Here are 12 crystals that contain lutetium with their volume per atom and formation energy, calculated with MACE-MPA-0 using MACE. Only the mean atomic mass is not a result of the calculations, since it follows from the formula.

| crystal | volume per atom (Å³) | formation energy (eV/atom) | mean atomic mass (u) |
|---|---|---|---|
| LuYB8 (Pmc2_1) | 9.947 | −0.5842 | 35.04 |
| LuAl3O6 (R-3) | 9.870 | −3.2316 | 35.19 |
| LaLuAl2O6 (P4/nbm) | 10.592 | −3.4234 | 46.38 |
| Lu4Al3GaO12 (R3) | 11.298 | −3.2358 | 52.13 |
| LuSc3S4 (Pm-3m) | 18.223 | −1.8692 | 54.76 |
| LaLuGa2O6 (R32) | 11.593 | −2.8045 | 54.93 |
| LuYO3 (R32) | 14.247 | −3.7439 | 62.37 |
| LuNiC2 (Amm2) | 11.736 | −0.4151 | 64.42 |
| Lu3AlO6 (Cm) | 13.529 | −3.5102 | 64.79 |
| LaLuO3 (Pnma) | 14.625 | −3.7396 | 72.38 |
| LuTiGe (P4/nmm) | 19.766 | −0.7160 | 98.49 |
| GdLuIn2 (Heusler) | 26.516 | −0.4493 | 140.47 |

Where the mean atomic mass is higher, the volume per atom tends to be larger too. Against this, LuNiC2 has a higher mean atomic mass than LuSc3S4 (64.42 u against 54.76 u), while its volume per atom is smaller: 11.736 Å³ against 18.223 Å³. Averaged over the 7 crystals that contain oxygen, the volume per atom comes to 12.251 Å³. For the rest it is 17.238 Å³.